Crystals that contain ruthenium: computed density and volume per atom

The table below lists density and volume per atom for 8 crystals that contain ruthenium, all calculated with PBE in CP2K 2026.2.

```
crystal,density (g/cm³),volume per atom (Å³)
Al6Cu2Ru (Cmmm),4.332,16.6
RuOs3GeSn3 (P1),13.101,17.4
Hf2AlRu3 (P-3m1),11.929,15.9
CoRuSi4 (R-3m),5.386,14.0
Al8Cu3Ru (C2),4.615,15.2
PdRuSi2 (Pmn2_1),7.677,14.3
AlRu2Si (P4/mmm),8.156,13.1
CrRu2Si (Heusler),8.994,13.0
```

The highest density in the table belongs to RuOs3GeSn3, at 13.101 g/cm³, and the lowest to Al6Cu2Ru, at 4.332 g/cm³. We could not find any clear link between volume per atom and density in these results. Density follows directly from two numbers, the mean atomic mass and the volume per atom. Mass in u divided by volume in Å³, times 1.6605, gives g/cm³.